## Table: maximum zone-centre phonon frequency without LO shift, formation energy and volume per atom of crystals with the half-Heusler structure that contain germanium

Calculated maximum zone-centre phonon frequency without LO shift, formation energy and volume per atom for 8 crystals with the half-Heusler structure that contain germanium are tabulated here. Method: PET-MAD-S 1.6, program: UPET.

| crystal | max. phonon at Γ, no LO shift (cm⁻¹) | formation energy (eV/atom) | volume per atom (Å³) |
|---|---|---|---|
| TiPtGe | 249.2 | -0.974 | 17.543 |
| TaIrGe | 211.9 | -0.672 | 17.957 |
| HfPtGe | 190.4 | -1.060 | 19.117 |
| ZrPtGe | 203.4 | -1.101 | 19.610 |
| YPdGe | 178.9 | -0.854 | 21.785 |
| ScHgGe | 184.8 | -0.199 | 22.390 |
| ScInGe | 169.6 | 0.124 | 24.262 |
| ScTlGe | 156.8 | 0.233 | 25.513 |

As a rule, though not without exceptions, a crystal with a larger volume per atom has a lower maximum zone-centre phonon frequency without LO shift. ZrPtGe and HfPtGe run against this: ZrPtGe has the larger volume per atom (19.610 Å³ against 19.117 Å³), yet its maximum zone-centre phonon frequency without LO shift is higher, 203.4 cm⁻¹ against 190.4 cm⁻¹.